This table gives calculated values, not measured ones: the minimum direct gap and effective electron mass of 11 crystals of four elements, obtained with SCAN in GPAW 26.7.0. Before these calculations, we relax all crystal structures with r2SCAN. We take the mean atomic mass from the formula, not from the calculations.

```json
[
  {"crystal": "Li2GaInS4 (I-42m)", "mean atomic mass (u)": 40.8, "minimum direct gap (eV)": 2.483, "electron mass (mₑ)": 0.253},
  {"crystal": "AlGaInN3 (Cm)", "mean atomic mass (u)": 42.3, "minimum direct gap (eV)": 1.663, "electron mass (mₑ)": 0.182},
  {"crystal": "CaMg2CdS4 (Cm)", "mean atomic mass (u)": 41.2, "minimum direct gap (eV)": 3.045, "electron mass (mₑ)": 0.276},
  {"crystal": "ZrZnCu2Se4 (I-42m)", "mean atomic mass (u)": 74.9, "minimum direct gap (eV)": 1.007, "electron mass (mₑ)": 0.627},
  {"crystal": "Mg2AlCuS4 (I-42m)", "mean atomic mass (u)": 33.4, "minimum direct gap (eV)": 2.589, "electron mass (mₑ)": 0.253},
  {"crystal": "SiGeN2O (Cc)", "mean atomic mass (u)": 28.9, "minimum direct gap (eV)": 4.458, "electron mass (mₑ)": 0.422},
  {"crystal": "CdPbSeS (P3m1)", "mean atomic mass (u)": 107.7, "minimum direct gap (eV)": 1.130, "electron mass (mₑ)": 0.278},
  {"crystal": "CaMg2CdO4 (Cm)", "mean atomic mass (u)": 33.1, "minimum direct gap (eV)": 2.360, "electron mass (mₑ)": 0.344},
  {"crystal": "GaBSbAs (R3m)", "mean atomic mass (u)": 69.3, "minimum direct gap (eV)": 1.022, "electron mass (mₑ)": 0.300},
  {"crystal": "YScIn2N4 (P4mm)", "mean atomic mass (u)": 52.4, "minimum direct gap (eV)": 1.089, "electron mass (mₑ)": 0.346},
  {"crystal": "Mg2AlCuTe4 (I-42m)", "mean atomic mass (u)": 81.2, "minimum direct gap (eV)": 1.835, "electron mass (mₑ)": 0.166}
]
```

Of all entries, SiGeN2O reaches the largest minimum direct gap (4.458 eV), while ZrZnCu2Se4 shows the smallest (1.007 eV). In general, the mean atomic mass falls as the minimum direct gap rises, although not in every case. CaMg2CdS4 departs from this tendency: its minimum direct gap is larger than that of CaMg2CdO4 (3.045 eV against 2.360 eV), yet its mean atomic mass is higher (41.2 u against 33.1 u).